### Calculated density and volume per atom of crystals of space group I422

For 7 crystals of space group I422, the density and volume per atom were calculated with PBE using VASP, and the results are collected in the following table. The column for the mean atomic mass requires no calculation, as its values are determined by the chemical formula alone. Compared with measurement, PBE generally overestimates volumes slightly, which leads to slightly low densities.

```json
[
  {"crystal": "Mg7Se", "density (g/cm³)": 2.3, "volume per atom (Å³)": 22.56, "mean atomic mass (u)": 31.14},
  {"crystal": "Ca4AlO", "density (g/cm³)": 2.0, "volume per atom (Å³)": 27.49, "mean atomic mass (u)": 33.88},
  {"crystal": "SnTeO4", "density (g/cm³)": 7.0, "volume per atom (Å³)": 12.30, "mean atomic mass (u)": 51.72},
  {"crystal": "Sc4GeSe", "density (g/cm³)": 4.4, "volume per atom (Å³)": 20.82, "mean atomic mass (u)": 55.24},
  {"crystal": "NbTeS4", "density (g/cm³)": 5.1, "volume per atom (Å³)": 18.84, "mean atomic mass (u)": 58.12},
  {"crystal": "PtSeS4", "density (g/cm³)": 6.1, "volume per atom (Å³)": 18.18, "mean atomic mass (u)": 67.05},
  {"crystal": "Ga2SnSe4", "density (g/cm³)": 5.2, "volume per atom (Å³)": 26.44, "mean atomic mass (u)": 82.01}
]
```

The volume per atom ranges from 12.30 Å³ for SnTeO4 to 27.49 Å³ for Ca4AlO. On the whole, the density runs against the volume per atom, with crystals of larger volume per atom mostly showing a lower density. A counterexample is provided by Ga2SnSe4, whose volume per atom of 26.44 Å³ is larger than the 20.82 Å³ of Sc4GeSe, while its density of 5.2 g/cm³ is higher than that of Sc4GeSe, which is 4.4 g/cm³. Ga2SnSe4 is denser than Sc4GeSe even though its volume per atom is larger. The reason is that its atoms are heavier on average, 82.01 u against 55.24 u. Since density is the mean atomic mass divided by the volume per atom, the heavier atoms more than make up for the extra room.